Listed below are the formation energy, mean nearest-neighbour distance and density of 9 crystals that contain iodine, as calculated in UPET with PET-OMat-S+D3(BJ). The column for the mean atomic mass is derived from the formula of each crystal rather than from the calculations.

```
crystal          structure  formation energy (eV/atom)  mean nearest-neighbour distance (Å)  mean atomic mass (u)  density (g/cm³)
CsSrI2Cl                Pm                     −2.1418                                 3.15                 102.0              3.7
CaI2                  Pnnm                     −1.9122                                 3.10                  98.0              4.1
Zr2I3Br3                Pm                     −1.4788                                 2.77                 100.4              5.0
Be2IBr3                 Cm                     −1.1277                                 2.23                  64.1              3.7
KSnI3     cubic perovskite                     −1.1013                                 3.33                 107.7              3.8
SbSI                  Pnma                     −0.5457                                 2.71                  93.6              5.4
Sb2SeSI2            Pmc2_1                     −0.5084                                 2.77                 101.4              5.6
SbSeI                 Pnma                     −0.4801                                 2.82                 109.2              5.9
CuAuI2                P3m1                     −0.1594                                 2.61                 128.6              7.2
```

Of the crystals in the table, CuAuI2 has the highest formation energy (−0.1594 eV/atom) and CsSrI2Cl the lowest (−2.1418 eV/atom). Crystals with a higher formation energy tend to have a higher density as well, although the relation is not strict. Be2IBr3 departs from this tendency: its formation energy is higher than that of CaI2 (−1.1277 eV/atom against −1.9122 eV/atom), yet its density is lower (3.7 g/cm³ against 4.1 g/cm³). Separating the 3 crystals that contain antimony from the remainder gives mean values of the formation energy of −0.5114 eV/atom and −1.3202 eV/atom, respectively.